### Calculated distance to the site's neighbours and substitution energy of point defects in crystals that contain oxygen

The table lists the distance to the site's neighbours and substitution energy of 12 point defects in crystals that contain oxygen, calculated with SevenNet-0 in SevenNet 0.13.0.

| crystal | crystal structure | defect | mean distance to neighbours (Å) | substitution energy (eV) |
|---|---|---|---|---|
| SiPbO3 | cubic perovskite | N-doped, cell of 40 atoms | 1.96 | 3.8 |
| SnO2 | – | Sb-doped, sheet, cell of 36 atoms | 2.06 | 1.2 |
| Li2NbOsO6 | R-3 | Sb-doped, cell of 40 atoms | 2.04 | 4.2 |
| BaTi2PbO6 | I4mm | N-doped, cell of 30 atoms | 1.75 | 4.4 |
| AlBO3 | R-3c | Sn-doped, cell of 40 atoms | 2.12 | 5.1 |
| YTaO4 | P2/c | Cl-doped, cell of 24 atoms | 2.47 | 4.4 |
| GaInCu2O4 | P-3m1 | Si-doped, cell of 32 atoms | 1.87 | −1.1 |
| ZrHfGe2O8 | I-4 | P-doped, cell of 24 atoms | 1.78 | 6.5 |
| YIO | – | N-doped, sheet, cell of 24 atoms | 2.22 | 4.2 |
| MgZnO2 | R-3m | F-doped, cell of 28 atoms | 2.29 | 1.1 |
| ZrHfSi2O8 | I-4m2 | Al-doped, cell of 36 atoms | 1.75 | 2.2 |
| SrRuTeO6 | P312 | N-doped, cell of 27 atoms | 1.98 | 3.1 |

The substitution energy and the distance to the site's neighbours do not appear to be related in any clear way here.